## Crystals with the half-Heusler structure: density and lattice parameter a

This entry gives density and lattice parameter a for 8 crystals with the half-Heusler structure. The values come from MS2 calculations in VASP 6.6.1.

| crystal | density (g/cm³) | a (Å) |
|---|---|---|
| CoNiSi | 6.579 | 5.28 |
| HfCoSi | 9.341 | 5.74 |
| CoSiGe | 6.600 | 5.44 |
| ZrPtSn | 10.557 | 6.34 |
| AlCuIr | 10.566 | 5.62 |
| CoMoSi | 7.292 | 5.50 |
| AlCuRu | 7.241 | 5.60 |
| AlCoCu | 6.126 | 5.45 |

- A larger lattice parameter a mostly goes with a higher density in this table.
- HfCoSi goes against this: its lattice parameter a is larger than that of AlCuIr (5.74 Å against 5.62 Å), yet its density is lower (9.341 g/cm³ against 10.566 g/cm³).
- Crystals that contain cobalt number 5. On average their density is 7.188 g/cm³. For the remaining crystals it is 9.455 g/cm³.